The following outward shift of the neighbours, maximum gap near the Fermi level, maximum shift of a host atom and defect formation energy values were obtained from unnamed-code calculations with PBEsol. The set comprised 12 carbon vacancies.

```
crystal  crystal structure                                               defect  mean outward shift of neighbours (Å)  max. gap near the Fermi level (eV)  max. shift of a host atom (Å)  defect formation energy (eV)
Y2CN2O2           P6_3/mmc                          C vacancy, cell of 41 atoms                                  -0.6                                2.70                           0.60                         3.478
CsCuC2            P4_2/mmc                          C vacancy, cell of 31 atoms                                  -0.6                                1.04                           0.59                         3.851
K2CO3                 C2/c                          C vacancy, cell of 35 atoms                                  -0.3                                2.49                           0.80                         6.707
ZrSiC2                P3m1  C vacancy (next to 1 Si and 3 Zr), cell of 31 atoms                                  -0.1                                0.51                           0.14                         0.953
GeC                   P3m1            C vacancy (site 3 of 5), cell of 29 atoms                                  -0.1                                0.54                           0.08                         2.544
HfSiC2                  Cm            C vacancy (site 4 of 8), cell of 31 atoms                                  -0.1                                0.34                           0.20                         1.461
ZnCO3                 R-3c                          C vacancy, cell of 39 atoms                                   0.0                                2.34                           0.07                         9.772
Si2C3                  R3m            C vacancy (site 1 of 6), cell of 39 atoms                                   0.0                                0.20                           0.09                         3.433
SiC                 P6_3mc            C vacancy (site 1 of 3), cell of 47 atoms                                   0.0                                0.79                           0.06                         3.424
HfSi4C5                I-4           C vacancy (next to 4 Si), cell of 39 atoms                                   0.1                                0.98                           0.12                         3.451
C                  diamond                          C vacancy, cell of 53 atoms                                   0.1                                2.01                           0.12                         6.229
B4C                   R-3m            C vacancy (2-fold site), cell of 59 atoms                                   0.3                                0.32                           0.26                         0.539
```

The upper end of the maximum gap near the Fermi level range was 2.70 eV, for the C vacancy in Y2CN2O2. The lower end was 0.20 eV, for the C vacancy in Si2C3. As a rule, where the maximum gap near the Fermi level was larger, the defect formation energy was higher too. The C vacancy in ZrSiC2 and the C vacancy in Si2C3 went against this trend. The C vacancy in ZrSiC2 had the larger maximum gap near the Fermi level of the two (0.51 eV against 0.20 eV), yet its defect formation energy was lower: 0.953 eV against 3.433 eV. The 3 crystals that contain oxygen had a mean maximum gap near the Fermi level of 2.51 eV, the others one of 0.75 eV.